Crystals that contain vanadium compared by maximum atomic spin moment and volume per atom

The table lists the maximum atomic spin moment and volume per atom of 9 crystals that contain vanadium, calculated with PBE in VASP 6.6.1. The mean atomic mass is not a calculated result but follows from the formula.

\begin{tabular}{lrrrr}
\hline
crystal & structure & mean atomic mass (u) & max. spin moment of an atom (μB) & volume per atom (Å³) \\
\hline
V2FeNi6Mo4 & R-3m & 68.7 & 2.32 & 12.6 \\
VOsC2 & Pnma & 66.3 & 0.00 & 10.2 \\
V5CoAs3 & P6\_3/mcm & 59.8 & 0.00 & 13.4 \\
VRuC & Pmma & 54.7 & 0.00 & 10.5 \\
TiVP & Pnma & 43.3 & 0.00 & 13.6 \\
NbVMoO6 & Cm & 37.3 & 1.82 & 12.1 \\
VSiP3 & Pnma & 34.4 & 1.74 & 17.4 \\
Ca3VSbO7 & I4mm & 33.7 & 1.46 & 13.1 \\
TiV3O8 & Imm2 & 27.4 & 1.06 & 10.2 \\
\hline
\end{tabular}

There is no evident relation between maximum atomic spin moment and mean atomic mass in these data.